### Young's moduli in crystals that contain yttrium

The values in the following table are the Young's moduli of 10 crystals that contain yttrium. I obtained them from PBEsol calculations carried out in VASP 6.6.1. Mean atomic masses are taken from the formula of each crystal. They are not calculated results.

| crystal | mean atomic mass (u) | Young's modulus (GPa) |
|---|---|---|
| LaYAl2O6 (P4/mmm) | 37.8 | 348 |
| YCo3B2 (P6/mmm) | 47.9 | 331 |
| LuYSc2O6 (R3) | 45.0 | 193 |
| YAl2InN4 (I-4) | 39.2 | 154 |
| Y3AlP4 (Pm-3m) | 52.2 | 132 |
| CaYSbS (P4/mmm) | 70.7 | 95 |
| Y2AgAu (Heusler) | 120.7 | 87 |
| Na3LuY2S6 (C2/m) | 51.2 | 80 |
| KYCdN2 (P-4m2) | 53.7 | 52 |
| Na2YTe2F (Cmmm) | 68.2 | 51 |

I see a general tendency for the mean atomic mass to be lower in crystals whose Young's modulus is higher. The tendency does not hold for YCo3B2 and YAl2InN4: with 331 GPa the Young's modulus of YCo3B2 is higher than the 154 GPa of YAl2InN4, while the mean atomic mass of YCo3B2, 47.9 u, is higher than that of YAl2InN4, 39.2 u.

I also find the tendency broken by CaYSbS and Na3LuY2S6. The Young's modulus of CaYSbS is higher, 95 GPa compared with 80 GPa for Na3LuY2S6, but its mean atomic mass is higher, at 70.7 u against 51.2 u. I find the highest Young's modulus for LaYAl2O6 and the lowest for Na2YTe2F, at 348 GPa and 51 GPa respectively.